### Results for crystals of space group P-6m2 that contain carbon: elastic constant C11, Debye temperature, elastic constant C44 and volume per atom

For 13 crystals of space group P-6m2 that contain carbon, the elastic constant C11, Debye temperature, elastic constant C44 and volume per atom were calculated with PET-OMAD-S, using UPET 0.3.1. The results are given in the table below.

| crystal | C11 (GPa) | elastic Debye temperature (K) | C44 (GPa) | volume per atom (Å³) |
|---|---|---|---|---|
| TiRuWC | 448.0 | 410 | 47.7 | 12.43 |
| TaNb2CN2 | 501.0 | 610 | 154.9 | 10.87 |
| Hf2Ta2CN3 | 447.2 | 486 | 187.2 | 11.22 |
| ZrMoC2 | 477.2 | 649 | 131.6 | 11.16 |
| NbMo2CN2 | 542.3 | 712 | 196.0 | 10.22 |
| Ta6AlSiC4 | 339.5 | 428 | 169.4 | 12.85 |
| Cd3Pb3B2C2 | 103.6 | 205 | 22.5 | 19.11 |
| TiAlWC | 302.4 | 503 | 127.6 | 13.17 |
| Nb2SiC | 288.8 | 530 | 142.3 | 13.57 |
| WMo2C3 | 588.6 | 683 | 229.7 | 10.22 |
| Cs2GeCS | 80.0 | 210 | 6.7 | 25.46 |
| HfAlWC | 298.1 | 412 | 126.4 | 14.39 |
| ZrAlWC | 278.7 | 452 | 120.7 | 14.66 |

In most cases, a larger volume per atom goes together with a lower Debye temperature. Comparing Nb2SiC with TiRuWC shows an exception. The volume per atom of Nb2SiC is larger (13.57 Å³ against 12.43 Å³), while its Debye temperature is higher (530 K against 410 K). The series TiAlWC 503 K, ZrAlWC 452 K, HfAlWC 412 K differs only in one element, taken further down the same group each time. Along it, the Debye temperature decreases steadily.